### Crystals of two elements, calculated minimum direct gap and mean nearest-neighbour distance

Each row gives the minimum direct gap and mean nearest-neighbour distance of one of 13 crystals of two elements, as calculated with r2SCAN in VASP 6.6.1.

```
crystal           minimum direct gap (eV)  mean nearest-neighbour distance (Å)
SrTe2 (I4/mcm)                        1.6                                3.017
CaCl2 (fluorite)                      5.4                                2.903
Cs2O (Pnnm)                           1.6                                2.844
PbS (P6_3mc)                          1.2                                2.836
KF (rock salt)                        6.9                                2.658
Cs2S3 (Cmc2_1)                        1.7                                2.631
AgCl (P6_3/mmc)                       1.8                                2.609
AcN (wurtzite)                        1.0                                2.543
Fe2Ge3 (P-4c2)                        0.3                                2.305
MgS2 (R-3m)                           1.5                                2.250
ZnO (R3m)                             1.2                                1.976
Ge3N4 (P6_3/m)                        2.6                                1.836
SiO2 (P4_2/mnm)                       6.5                                1.762
```

The largest mean nearest-neighbour distance in the table belongs to SrTe2 (3.017 Å), the smallest to SiO2 (1.762 Å). No clear link between minimum direct gap and mean nearest-neighbour distance appears here.